For 17 crystals that contain hydrogen, the band gap and mean nearest-neighbour distance were calculated with rev-vdW-DF2 using VASP 6.6.1, and the results are collected below.

| crystal | structure | band gap (eV) | mean nearest-neighbour distance (Å) |
|---|---|---|---|
| H2O | P4_2nm | 5.46 | 0.996 |
| PHF2 | P2_12_12_1 | 3.30 | 1.528 |
| MnH2O2 | C2/m | 0.85 | 1.222 |
| PbHClO | Pnma | 3.30 | 1.753 |
| BaGa2H2 | P-3m1 | 0.00 | 1.894 |
| H2SO4 | P2_12_12_1 | 6.03 | 1.207 |
| H2Se | P4_2nm | 3.32 | 1.502 |
| H2O | I4_1/amd | 5.35 | 0.995 |
| SiH5CBrN2Cl2 | Pmm2 | 1.27 | 1.509 |
| TeH2O4 | P2_12_12_1 | 1.49 | 1.343 |
| InH2N | P3m1 | 1.76 | 1.397 |
| NiSiH6 | P4/mmm | 0.00 | 1.608 |
| TeH3CCl3 | P2_1/c | 2.87 | 1.766 |
| BaGeH4 | P4/nmm | 0.00 | 2.131 |
| FeH2O2 | C2/m | 0.17 | 1.210 |
| InPbH2N | P-6m2 | 0.00 | 2.239 |
| HCl | I4mm | 5.08 | 1.295 |

The largest mean nearest-neighbour distance in the table belongs to InPbH2N (2.239 Å), the smallest mean nearest-neighbour distance to H2O (I4_1/amd) (0.995 Å). Crystals with a larger mean nearest-neighbour distance tend to have a smaller band gap. PHF2 runs against this trend: its mean nearest-neighbour distance is larger than that of FeH2O2 (1.528 Å against 1.210 Å), yet its band gap is larger (3.30 eV against 0.17 eV). H2SO4 and FeH2O2 have nearly the same mean nearest-neighbour distance, 1.207 Å and 1.210 Å, but their band gap differs clearly, 6.03 eV against 0.17 eV.